## Density of states near the Fermi level, substitution energy and change in volume per atom of point defects in crystals that contain tantalum

Calculated values of the density of states near the Fermi level, substitution energy and change in volume per atom for 9 point defects in crystals that contain tantalum are collected in the table. The calculations used HSE06 in the unnamed code.

| crystal | crystal structure | defect | DOS within 0.4 eV of the Fermi level (states/eV per atom) | substitution energy (eV) | change in volume (%) |
|---|---|---|---|---|---|
| TaC | rock salt | Ge-doped, cell of 54 atoms | 0.25 | 4.498 | 2.11 |
| TaAl5Rh4 | P4/mmm | Ge-doped, cell of 40 atoms | 0.26 | 1.928 | 0.25 |
| Ta | bcc | Cr-doped, cell of 32 atoms | 0.99 | 1.189 | −1.13 |
| TiTa2Si2 | P4/mbm | Ge-doped, cell of 30 atoms | 0.23 | 0.659 | 0.47 |
| TiTaAl2 | P4/mmm | Zn-doped, cell of 32 atoms | 0.44 | 0.564 | −0.15 |
| TaV2 | cubic Laves | Mn-doped, cell of 24 atoms | 0.88 | 0.531 | −0.83 |
| TaCo3 | Cu3Au type | Hf-doped, cell of 32 atoms | 0.34 | −0.059 | 0.74 |
| TaSn2 | I4/mcm | Ga-doped, cell of 24 atoms | 0.39 | −0.068 | 0.35 |
| Ta2Si | I4/mcm | Ti-doped, cell of 24 atoms | 0.42 | −0.244 | −0.32 |

- Of all the crystals listed, Cr-doped Ta has the highest density of states near the Fermi level (0.99 states/eV per atom) and Ge-doped TiTa2Si2 the lowest (0.23 states/eV per atom).
- A higher density of states near the Fermi level mostly goes with a smaller change in volume per atom in this table.
- Against this tendency, Ge-doped TaC has a higher density of states near the Fermi level than Ge-doped TiTa2Si2 (0.25 states/eV per atom against 0.23 states/eV per atom) and still a larger change in volume per atom (2.11 % against 0.47 %).